Band gap, electron affinity and ionisation energy for a set of sheets that contain hydrogen

The table below lists the band gap, electron affinity and ionisation energy of 10 sheets that contain hydrogen, all calculated with HSE06@PBE in GPAW 26.7.0. The geometries used here come from an earlier relaxation with r2SCAN+D3(BJ).

```
crystal           form  band gap (eV)  electron affinity (eV)  ionisation energy (eV)
Mg2H2O3       2 layers          4.310                     0.8                    5.12
ZnH2O2        3 layers          4.222                     1.1                    5.35
MgCdH4O4      2 layers          4.101                     1.3                    5.38
SiH       single layer          2.923                     2.6                    5.51
ZnCdH4O4  single layer          3.970                     1.6                    5.53
CdH2O2        2 layers          3.640                     2.0                    5.63
CaH2O2        2 layers          5.373                     0.9                    6.25
LiHO          5 layers          5.503                     0.8                    6.33
SnH4N2F2      2 layers          4.813                     2.0                    6.81
AlHO2         4 layers          6.071                     0.9                    6.99
```

The electron affinity and the band gap broadly run against each other here: where the first is larger, the second is usually smaller. This does not hold for SnH4N2F2 and MgCdH4O4: the electron affinity of SnH4N2F2 is larger (2.0 eV compared with 1.3 eV), but its band gap is larger, 4.813 eV against 4.101 eV. The band gap spans from 2.923 eV for SiH up to 6.071 eV for AlHO2.